Films with (0001) faces compared by surface energy and mean nearest-neighbour distance

The table below lists the surface energy and mean nearest-neighbour distance of 11 films with (0001) faces, all calculated with MEAM in LAMMPS.

| crystal | crystal structure | film | surface energy (J/m²) | mean nearest-neighbour distance (Å) |
|---|---|---|---|---|
| Ir(0001) | hcp | 11.1 Å | 2.751 | 2.71 |
| Fe4Co(0001) | R-3m | 12.3 Å | 2.737 | 2.42 |
| Rh(0001) | hcp | 4.4 Å | 2.529 | 2.68 |
| Fe4CoNi2(0001) | R-3m | 5.7 Å | 2.291 | 2.38 |
| Ti(0001) | P6/mmm | 10.4 Å | 2.183 | 2.75 |
| Ni(0001) | hcp | 10.2 Å | 1.599 | 2.49 |
| CoNi2(0001) | CdI2 type | 6.0 Å | 1.581 | 2.45 |
| Pd(0001) | hcp | 9.1 Å | 1.385 | 2.74 |
| Ag(0001) | R-3m | 21.0 Å | 0.823 | 2.86 |
| Li(0001) | hcp | 12.7 Å | 0.369 | 3.04 |
| Pb(0001) | hcp | 5.8 Å | 0.344 | 3.34 |

The mean nearest-neighbour distance ranges from 2.38 Å for Fe4CoNi2(0001) to 3.34 Å for Pb(0001). Compare the surface energy with the mean nearest-neighbour distance: where the first is higher, the second is usually smaller. A counterexample is found in Ir(0001) and Fe4CoNi2(0001): 2.751 J/m² against 2.291 J/m² in surface energy, so Ir(0001) has the higher surface energy, but 2.71 Å against 2.38 Å in mean nearest-neighbour distance, so its mean nearest-neighbour distance is larger. Another case that goes against the trend involves Rh(0001) and CoNi2(0001). Although the surface energy of Rh(0001) (2.529 J/m²) is higher than that of CoNi2(0001) (1.581 J/m²), the mean nearest-neighbour distance of Rh(0001) (2.68 Å) is larger than that of CoNi2(0001) (2.45 Å).